For 15 crystals that contain silicon, the band gaps were obtained from LDA calculations carried out with Quantum ESPRESSO, and the results are collected in the following table. The crystal structures used in these calculations had previously been relaxed with PBE. Unlike the other columns, the mean atomic mass is determined by the formula alone and was not calculated.

| crystal | band gap (eV) | mean atomic mass (u) |
|---|---|---|
| ZrSiC2 (R3m) | 1.0 | 35.8 |
| SiGe3O8 (C2) | 3.5 | 31.2 |
| Ta5Si3 (P6_3/mcm) | 0.0 | 123.6 |
| SiGe (R-3m) | 0.2 | 50.4 |
| ZrTi3Si4 (Pm) | 0.0 | 43.4 |
| ZnSiN2 (R-3m) | 2.0 | 30.4 |
| Zr3Si2GeN8 (Pm) | 2.0 | 36.8 |
| SiC (P3m1) | 1.8 | 20.0 |
| TiSi2Ge4Sn (P222_1) | 0.0 | 64.2 |
| CoPdPt2Si8 (R-3m) | 0.0 | 65.0 |
| Si3N4 (P6_3/m) | 4.1 | 20.0 |
| SiGeO4 (P2_1/c) | 2.6 | 27.5 |
| Hf2SiGeO8 (I-4) | 4.3 | 48.8 |
| Pt2SiGe (Pmma) | 0.0 | 122.7 |
| SnSiO4 (Cmmm) | 1.7 | 35.1 |

Averaged over the 4 crystals that contain oxygen, the band gap is 3.0 eV. For the remaining crystals the average is 1.0 eV. A larger band gap is usually accompanied by a lower mean atomic mass in this table. An exception is Hf2SiGeO8 compared with SiC. Its band gap is larger: 4.3 eV versus 1.8 eV. Its mean atomic mass is higher: 48.8 u versus 20.0 u.